**Computed surface energy, density of states near the Fermi level and mean nearest-neighbour distance of films with (101) faces**

Calculations with r2SCAN in VASP 6.6.1 gave surface energy, density of states near the Fermi level and mean nearest-neighbour distance for 13 films with (101) faces. The table collects the results.

| crystal | crystal structure | film | surface energy (J/m²) | DOS within 0.2 eV of the Fermi level (states/eV per atom) | mean nearest-neighbour distance (Å) |
|---|---|---|---|---|---|
| Cd(101) | I4/mmm | 13.9 Å | 0.7 | 0.39 | 2.98 |
| TiAl(101) | P4/mmm | 11.5 Å | 1.9 | 1.06 | 2.78 |
| TiSb2(101) | I4/mcm | 4.3 Å | 0.9 | 0.92 | 2.77 |
| Hf2Ge(101) | I4/mcm | 8.2 Å | 2.1 | 0.62 | 2.75 |
| Zr2Ir(101) | I4/mcm | 6.4 Å | 1.9 | 1.04 | 2.67 |
| Zr2Rh(101) | I4/mcm | 4.2 Å | 1.8 | 1.15 | 2.56 |
| Al3Ru2(101) | I4/mmm | 9.0 Å | 2.7 | 0.35 | 2.50 |
| KNi2Se2(101) | I4/mmm | 11.1 Å | 0.4 | 1.05 | 2.49 |
| LaNi2As2(101) | I4/mmm | 7.6 Å | 1.0 | 0.77 | 2.44 |
| NiMo2(101) | I4/mcm | 7.4 Å | 2.8 | 1.05 | 2.43 |
| NiSi(101) | P4/mmm | 10.1 Å | 0.6 | 0.32 | 2.40 |
| TlNi2S2(101) | I4/mmm | 7.1 Å | 0.4 | 0.83 | 2.30 |
| Ni2B(101) | I4/mcm | 8.0 Å | 2.5 | 0.58 | 2.04 |

The density of states near the Fermi level is highest for Zr2Rh(101) (1.15 states/eV per atom). It is lowest for NiSi(101) (0.32 states/eV per atom). The mean nearest-neighbour distance does not follow the density of states near the Fermi level in any clear way here.